Table of band gap, mean nearest-neighbour distance and effective hole mass for crystals of space group P6_3

Listed are 9 crystals of space group P6_3 with their band gap, mean nearest-neighbour distance and effective hole mass, all computed at the PBEsol level in VASP.

| crystal | band gap (eV) | mean nearest-neighbour distance (Å) | hole mass (mₑ) |
|---|---|---|---|
| La3AgGeS7 | 1.8 | 2.454 | 1.05 |
| La3AgSiS7 | 1.8 | 2.415 | 1.17 |
| SiCO4 | 6.1 | 1.414 | 1.55 |
| LiSe3I | 1.3 | 2.619 | 1.58 |
| KGaSiO4 | 4.0 | 1.843 | 2.52 |
| KScSiO4 | 4.3 | 1.853 | 2.70 |
| AgIO3 | 2.0 | 1.959 | 2.72 |
| SnSiO4 | 3.0 | 1.674 | 2.96 |
| GeSnO4 | 2.5 | 1.772 | 3.28 |

- As a rule, the band gap is smaller where the mean nearest-neighbour distance is larger.
- KScSiO4 and SnSiO4 run against the tendency. KScSiO4 has the larger mean nearest-neighbour distance, 1.853 Å against 1.674 Å, yet the larger band gap, 4.3 eV against 3.0 eV.
- Of these crystals, LiSe3I has the largest mean nearest-neighbour distance, at 2.619 Å, and SiCO4 the smallest mean nearest-neighbour distance, at 1.414 Å.